This table reports calculated minimum direct gaps for 16 crystals of space group R3m. The calculations used WC in Quantum ESPRESSO. Structural relaxation preceded the calculations and was carried out with PBEsol. The column for mean atomic mass is derived from the formula and does not depend on the calculations.

```
crystal     minimum direct gap (eV)  mean atomic mass (u)
GaBAs2                          0.3                 57.59
Ga5As4P                         0.6                 67.93
MgZn3CdSe5                      0.9                 72.77
YCuSO                           1.0                 50.13
InGaZnO4                        1.1                 44.85
Y2Sc2GaN5                       1.2                 40.75
K3Li3AsP                        1.2                 30.50
YSc3Ga3N7                       1.3                 37.93
Ga2CdO4                         1.4                 45.12
MgZnSe2                         1.5                 61.91
YSc3In3N7                       1.5                 47.59
ScInO3                          2.2                 41.55
NaPCO                           3.1                 20.49
MgScGaO4                        3.3                 29.00
Al2O3                           4.1                 20.39
NaCNO                           4.7                 16.25
```

The data show a tendency for the mean atomic mass to be lower in crystals whose minimum direct gap is larger. MgZnSe2 and InGaZnO4 depart from this tendency. MgZnSe2 has the larger minimum direct gap (1.5 eV against 1.1 eV), yet its mean atomic mass (61.91 u) is higher than that of InGaZnO4 (44.85 u). YSc3In3N7 and Y2Sc2GaN5 do not follow the tendency either. The minimum direct gap of YSc3In3N7 (1.5 eV) is larger than that of Y2Sc2GaN5 (1.2 eV), and the mean atomic mass of YSc3In3N7 (47.59 u) is nevertheless higher than that of Y2Sc2GaN5 (40.75 u). The minimum direct gap ranges from 0.3 eV for GaBAs2 to 4.7 eV for NaCNO. Averaged over the 8 crystals that contain oxygen, the minimum direct gap is 2.6 eV. For the remaining crystals, the mean is 1.1 eV.